Here we list change in volume per atom, distance to the site's neighbours and density of states near the Fermi level for 11 point defects in crystals that contain silicon. The calculations used r2SCAN and were run in the unnamed plane-wave code.

```
crystal     crystal structure                      defect  change in volume (%)  mean distance to neighbours (Å)  DOS within 0.4 eV of the Fermi level (states/eV per atom)
Ta2Si                  I4/mcm  Fe-doped, cell of 24 atoms                -0.298                            2.563                                                       0.54
Ti3TaSi3Ge               Pmm2  Ga-doped, cell of 32 atoms                -0.195                            2.780                                                       0.53
LaSi2                I4_1/amd  Ga-doped, cell of 30 atoms                 0.340                            2.429                                                       0.43
CoSi2                fluorite  Fe-doped, cell of 24 atoms                 0.220                            2.298                                                       0.38
Ta2SiGe                  Imm2  Ga-doped, cell of 32 atoms                 0.170                            2.868                                                       0.36
NiSi                    P2_13  Ge-doped, cell of 32 atoms                 0.918                            2.453                                                       0.34
TiSi2                    Fddd   V-doped, cell of 36 atoms                -0.939                            2.633                                                       0.33
Pd4SiGe3               P2_1/m                    12.5% Au                 2.063                            2.798                                                       0.29
TaSi2                    Fddd                    12.5% Zr                 1.373                            2.897                                                       0.26
CoNi2Si6                 Immm  As-doped, cell of 36 atoms                 1.265                            2.348                                                       0.17
Si4Ge3C                 P-43m  Bi-doped, cell of 64 atoms                 1.242                            2.592                                                       0.08
```

TaSi2 with 12.5% Zr has the largest distance to the site's neighbours in the table, 2.897 Å. Fe-doped CoSi2 has the smallest distance to the site's neighbours, 2.298 Å. In this table, the density of states near the Fermi level says little about the distance to the site's neighbours. Of the crystals listed, 4 contain tantalum. On average their distance to the site's neighbours is 2.777 Å. The other crystals average 2.507 Å.